# Crystals of space group R3m, band gap, density, volume per atom and formation energy from calculation

The table lists the band gap, density, volume per atom and formation energy of 12 crystals of space group R3m, calculated with PW91 in GPAW 26.7.0.

| crystal | band gap (eV) | density (g/cm³) | volume per atom (Å³) | formation energy (eV/atom) |
|---|---|---|---|---|
| AlGaSbAs | 0.27 | 4.573 | 26.63 | -0.2987 |
| InAuTe2 | 0.00 | 6.826 | 34.48 | -0.2307 |
| BeCdSeS | 1.83 | 4.502 | 21.43 | -0.7189 |
| SnGeSiC | 0.00 | 5.051 | 19.02 | 0.3710 |
| TaSiGeC | 0.00 | 7.156 | 17.04 | 0.2941 |
| YAuTe2 | 0.00 | 6.173 | 36.38 | -0.7702 |
| ScAuTe2 | 0.00 | 6.105 | 33.81 | -0.6598 |
| MgCdSeS | 1.59 | 3.920 | 26.24 | -1.0013 |
| GaAuTe2 | 0.00 | 6.826 | 31.74 | -0.2073 |
| Ga2AsP | 0.65 | 4.522 | 22.52 | -0.3777 |
| SiGePbC | 0.00 | 6.489 | 20.47 | 0.5685 |
| ZnCdSeS | 1.02 | 4.875 | 24.60 | -0.7063 |

Among the listed crystals, density is highest for TaSiGeC (7.156 g/cm³) and lowest for MgCdSeS (3.920 g/cm³). A larger band gap is mostly accompanied by a lower density. BeCdSeS deviates from this trend: its band gap (1.83 eV) exceeds that of MgCdSeS (1.59 eV), yet its density (4.502 g/cm³) is higher than that of MgCdSeS (3.920 g/cm³). Crystals that contain selenium (3 in total) show a mean density of 4.432 g/cm³, compared with 5.969 g/cm³ for the others.